This table holds calculated mean nearest-neighbour distance, lattice parameter c and density of 8 crystals of space group Cmcm. Method: HSEsol+SOC, program: unnamed code.

| crystal | mean nearest-neighbour distance (Å) | c (Å) | density (g/cm³) |
|---|---|---|---|
| HfB | 2.199 | 3.207 | 12.4 |
| Ti2W | 2.577 | 4.696 | 9.6 |
| Ti2Ta | 2.758 | 4.700 | 8.9 |
| NbB | 2.131 | 3.146 | 7.7 |
| Ti2Nb | 2.726 | 4.639 | 6.1 |
| BaAsF | 2.558 | 4.361 | 5.5 |
| Ti2V | 2.596 | 4.473 | 5.3 |
| TiB | 2.069 | 3.023 | 4.7 |

Ti2Ta has the largest mean nearest-neighbour distance in the table, 2.758 Å, and TiB the smallest, 2.069 Å. The lattice parameter c and the mean nearest-neighbour distance tend to rise together: a larger lattice parameter c mostly comes with a larger mean nearest-neighbour distance. An exception: Ti2W has a larger lattice parameter c than Ti2Nb (4.696 Å against 4.639 Å), while its mean nearest-neighbour distance is smaller (2.577 Å against 2.726 Å). Down one group the mean nearest-neighbour distance rises steadily, as the series Ti2V 2.596 Å, Ti2Nb 2.726 Å, Ti2Ta 2.758 Å shows.